This exercise uses 13 crystals of the CdI2 type. Their maximum atomic spin moments come from calculations with rVV10 in VASP. Unlike the other values, the mean atomic mass follows directly from the formula.

| crystal | max. spin moment of an atom (μB) | mean atomic mass (u) |
|---|---|---|
| VS2 | 0.587 | 38.35 |
| VSe2 | 0.832 | 69.63 |
| ReTe2 | 1.043 | 147.14 |
| VTe2 | 1.322 | 102.05 |
| CoI2 | 2.252 | 104.24 |
| CrS2 | 2.387 | 38.71 |
| CoBr2 | 2.452 | 72.91 |
| CoCl2 | 2.514 | 43.28 |
| VCl2 | 2.624 | 40.61 |
| FeI2 | 3.381 | 103.21 |
| FeBr2 | 3.467 | 71.88 |
| FeCl2 | 3.518 | 42.25 |
| MnCl2 | 4.449 | 41.95 |

MnCl2 has the largest maximum atomic spin moment in the table, 4.449 μB. The smallest maximum atomic spin moment belongs to VS2, with 0.587 μB. The maximum atomic spin moment and the mean atomic mass show no clear relation in this table. Split the table in two. The 4 crystals that contain vanadium have a mean maximum atomic spin moment of 1.341 μB. The rest have 2.829 μB.